Using PBEsol in VASP, we computed the band gap, density, formation energy and volume per atom of 16 crystals of space group P2_12_12. The table summarizes what came out.

```
crystal   band gap (eV)  density (g/cm³)  formation energy (eV/atom)  volume per atom (Å³)
ZrHfO4            4.366              7.6                     -3.5799                  12.2
HfTiO4            2.718              7.2                     -3.3741                  11.1
Y4SO5             2.966              5.1                     -3.3199                  15.3
HfNbO4            0.000              7.8                     -3.0729                  11.9
HfVO4             0.000              7.5                     -2.9951                  10.8
ZrSiO4            3.057              5.1                     -2.9772                  10.0
NbAlO4            2.269              5.0                     -2.8721                  10.1
MgNb2O6           2.869              5.0                     -2.8156                  11.3
HfSnO4            3.027              8.4                     -2.6892                  12.0
HfGeO4            3.095              8.2                     -2.6367                  10.6
Y4S5O             2.191              4.1                     -2.3133                  21.6
SiGeO4            3.333              5.4                     -2.2406                   8.5
SnSiO4            2.467              6.0                     -2.1383                   9.7
NaAgH2O2          1.399              4.3                     -0.9507                  10.7
FeSeS             0.439              6.4                     -0.5485                  14.5
OsAsP             0.481             10.4                     -0.3827                  15.8
```

There is no clear connection here between density and volume per atom. Dividing the mean atomic mass (in u) by the volume per atom (in Å³) and multiplying by 1.6605 gives the density in g/cm³.

Group the rows into the 6 crystals that contain hafnium and the rest. The first group has a mean density of 7.8 g/cm³, the second a mean of 5.7 g/cm³. The highest density in the table belongs to OsAsP, and the lowest density belongs to Y4S5O.